The following table gives the lattice parameter b, mean nearest-neighbour distance and lattice parameter c for 9 crystals of space group P1 that contain nitrogen. Every entry is the result of a SevenNet-l3i5+D3(BJ) calculation performed with SevenNet 0.13.0.

```json
[
  {"crystal": "TaNbAl2N4O2", "b (Å)": 5.85, "mean nearest-neighbour distance (Å)": 1.829, "c (Å)": 5.87},
  {"crystal": "ZrSi4GeN8", "b (Å)": 5.78, "mean nearest-neighbour distance (Å)": 1.761, "c (Å)": 5.83},
  {"crystal": "Al4GaIn3N8", "b (Å)": 6.27, "mean nearest-neighbour distance (Å)": 1.948, "c (Å)": 6.55},
  {"crystal": "Zn4Si2GeSnN8", "b (Å)": 5.45, "mean nearest-neighbour distance (Å)": 1.858, "c (Å)": 6.46},
  {"crystal": "Al4Ga3InN8", "b (Å)": 6.08, "mean nearest-neighbour distance (Å)": 1.915, "c (Å)": 6.39},
  {"crystal": "Mg4Si3GeN8", "b (Å)": 5.33, "mean nearest-neighbour distance (Å)": 1.833, "c (Å)": 6.50},
  {"crystal": "Al2GaInN4", "b (Å)": 6.16, "mean nearest-neighbour distance (Å)": 1.931, "c (Å)": 6.47},
  {"crystal": "Mg4SiGe3N8", "b (Å)": 5.45, "mean nearest-neighbour distance (Å)": 1.879, "c (Å)": 6.58},
  {"crystal": "HfTiSi2N4O2", "b (Å)": 5.38, "mean nearest-neighbour distance (Å)": 1.739, "c (Å)": 5.52}
]
```

No crystal in the table exceeds Al4GaIn3N8 in lattice parameter b (6.27 Å), and none falls below Mg4Si3GeN8 (5.33 Å). I find that lattice parameter b and mean nearest-neighbour distance tend to rise together: where the lattice parameter b is larger, the mean nearest-neighbour distance is usually larger as well. Consider TaNbAl2N4O2 and Mg4SiGe3N8. The lattice parameter b is 5.85 Å for TaNbAl2N4O2 and 5.45 Å for Mg4SiGe3N8, so TaNbAl2N4O2 has the larger lattice parameter b. Its mean nearest-neighbour distance, however, is smaller: 1.829 Å, as against 1.879 Å. The mean lattice parameter b is 6.17 Å for the 3 crystals that contain indium and 5.54 Å for all the others.